The 8 crystals of space group P3m1 that contain sulfur in this table are compared by shear modulus, elastic constant C12 and longitudinal speed of sound. The calculations used MACE-MPA-0 and were run in MACE 0.3.16. The mean atomic mass is obtained from the formula alone and is not an outcome of the calculations.

| crystal | shear modulus (GPa) | C12 (GPa) | longitudinal speed of sound (km/s) | mean atomic mass (u) |
|---|---|---|---|---|
| Zn5HgSe3S3 | 25.73 | 40 | 4.235 | 72 |
| Mg2Zn2SeS3 | 24.01 | 46 | 5.287 | 44 |
| BeCdSeS | 22.85 | 39 | 4.431 | 58 |
| Zn2Hg2SeS3 | 19.95 | 41 | 3.654 | 88 |
| MgZnCd2S4 | 17.84 | 45 | 4.521 | 55 |
| ZnHg2S3 | 17.65 | 38 | 3.471 | 94 |
| Mg3HgTe2S2 | 14.53 | 35 | 3.770 | 74 |
| Cd6TeSe3S2 | 13.22 | 34 | 3.373 | 92 |

The elastic constant C12 ranges from 34 GPa for Cd6TeSe3S2 to 46 GPa for Mg2Zn2SeS3. With some exceptions, the crystals with higher elastic constants C12 are also those with higher longitudinal speeds of sound. Zn2Hg2SeS3 and BeCdSeS run against this tendency. Although the elastic constant C12 of Zn2Hg2SeS3 is higher, 41 GPa as against 39 GPa, its longitudinal speed of sound (3.654 km/s) is lower than that of BeCdSeS (4.431 km/s). The mean elastic constant C12 is 42 GPa for the 5 crystals that contain zinc and 36 GPa for all others. A calculated result does not establish that a crystal can be made, and some of the crystals considered here exist only on paper.